Crystals that contain magnesium and their effective electron mass and band gap

Listed here are 6 crystals that contain magnesium with their effective electron mass and band gap. The values come from calculations with rev-vdW-DF2, run in CP2K. The geometries used here come from an earlier relaxation with r2SCAN. Only the formula is needed for the mean atomic mass, which is therefore not a result of the calculations.

```
crystal    structure  electron mass (mₑ)  band gap (eV)  mean atomic mass (u)
MgCd2HgS4      I-42m                0.14            1.1                    72
MgZnSeS         P3m1                0.17            1.8                    50
Mg4ZrSnO8       P2/m                0.41            3.6                    31
MgSc4ZnO8      F-43m                0.56            3.5                    28
Mg4SiGeO8       P3m1                0.40            4.0                    23
MgSO4           Cmcm                0.49            5.7                    20
```

A higher mean atomic mass goes, on the whole, with a smaller band gap. Compared with MgSc4ZnO8, Mg4ZrSnO8 has a higher mean atomic mass, 31 u against 28 u. Even so, its band gap of 3.6 eV is larger than that of MgSc4ZnO8, 3.5 eV. MgSO4 shows the largest band gap in the table (5.7 eV), while MgCd2HgS4 shows the smallest (1.1 eV).